## Lattice parameter a, electron–phonon coupling constant and Drude plasma energy across a set of crystals of space group R-3m that contain carbon

Using the unnamed code with r2SCAN, I calculated the lattice parameter a, electron–phonon coupling constant and Drude plasma energy of 16 crystals of space group R-3m that contain carbon, as listed below. The mean atomic mass was derived from the formula rather than from the runs.

| crystal | mean atomic mass (u) | a (Å) | electron–phonon coupling λ | Drude plasma energy (eV) |
|---|---|---|---|---|
| TaNbC2 | 74.5 | 3.1613 | 0.954 | 7.2 |
| TiNbC2 | 41.2 | 3.1193 | 0.585 | 5.9 |
| TaSiC2 | 58.3 | 2.9838 | 0.607 | 5.9 |
| ZrAlC2 | 35.6 | 3.2557 | 0.684 | 5.7 |
| Ta3C2 | 113.4 | 3.1349 | 0.377 | 5.3 |
| NbAlC2 | 36.0 | 3.1187 | 0.781 | 4.6 |
| Hf2AlC | 99.0 | 3.2638 | 0.283 | 4.3 |
| Hf2InC | 121.0 | 3.3144 | 0.193 | 4.3 |
| Hf2C | 123.0 | 3.2862 | 0.709 | 4.2 |
| V2GaC | 45.9 | 2.9192 | 0.399 | 4.1 |
| Ti2GaC | 44.4 | 3.0676 | 0.232 | 4.0 |
| Ti2C | 35.9 | 3.0782 | 0.403 | 3.8 |
| Ti2AlC | 33.7 | 3.0564 | 0.190 | 3.8 |
| HfTiC2 | 62.6 | 3.1818 | 0.216 | 3.7 |
| Zr3C2 | 59.5 | 3.3405 | 0.200 | 3.2 |
| Y2C | 63.3 | 3.6183 | 0.278 | 2.3 |

Of all the crystals in the table, TaNbC2 came out with the highest Drude plasma energy, 7.2 eV, while Y2C came out with the lowest Drude plasma energy, 2.3 eV. There was a general tendency for a larger electron–phonon coupling constant to go with a higher Drude plasma energy. This did not hold for Ti2C compared with Hf2InC. With a larger electron–phonon coupling constant of 0.403 against 0.193, Ti2C still had a lower Drude plasma energy, 3.8 eV against 4.3 eV.